Films with (001) faces, maximum atomic spin moment and density of states near the Fermi level

Below are the maximum atomic spin moment and density of states near the Fermi level for 12 films with (001) faces. I computed every value with r2SCAN in VASP. All geometries come from an earlier relaxation with PBE.

<table>
<tr><th>crystal</th><th>crystal structure</th><th>film</th><th>max. spin moment of an atom (μB)</th><th>DOS within 0.2 eV of the Fermi level (states/eV per atom)</th></tr>
<tr><td>NbNi2Mo(001)</td><td>–</td><td>11 Å, Nb at the surface</td><td>0.6</td><td>0.97</td></tr>
<tr><td>Ni3Pd2(001)</td><td>C2/m</td><td>10.9 Å</td><td>1.0</td><td>1.06</td></tr>
<tr><td>CoSe2(001)</td><td>Pa-3</td><td>11.7 Å</td><td>1.1</td><td>0.24</td></tr>
<tr><td>VO2(001)</td><td>rutile</td><td>5.7 Å</td><td>1.2</td><td>0.39</td></tr>
<tr><td>V4GaS8(001)</td><td>F-43m</td><td>14.6 Å</td><td>1.6</td><td>0.23</td></tr>
<tr><td>Sr2CrO4(001)</td><td>I4/mmm</td><td>12.7 Å</td><td>2.0</td><td>0.47</td></tr>
<tr><td>Co3Ir2(001)</td><td>Immm</td><td>6.5 Å</td><td>2.1</td><td>1.21</td></tr>
<tr><td>CrP(001)</td><td>Pnma</td><td>11.9 Å</td><td>2.5</td><td>0.51</td></tr>
<tr><td>FeGe(001)</td><td>P2_13</td><td>9.3 Å</td><td>2.6</td><td>0.65</td></tr>
<tr><td>MnP(001)</td><td>Pnma</td><td>11.7 Å</td><td>3.1</td><td>0.60</td></tr>
<tr><td>Fe(001)</td><td>bcc</td><td>7.1 Å</td><td>3.2</td><td>0.71</td></tr>
<tr><td>Cs2Mo(001)</td><td>Pnma</td><td>18.9 Å</td><td>4.0</td><td>0.64</td></tr>
</table>

In these crystals the maximum atomic spin moment and the density of states near the Fermi level look unrelated. Of all rows, Co3Ir2(001) shows the highest density of states near the Fermi level, at 1.21 states/eV per atom. The lowest density of states near the Fermi level belongs to V4GaS8(001), at 0.23 states/eV per atom.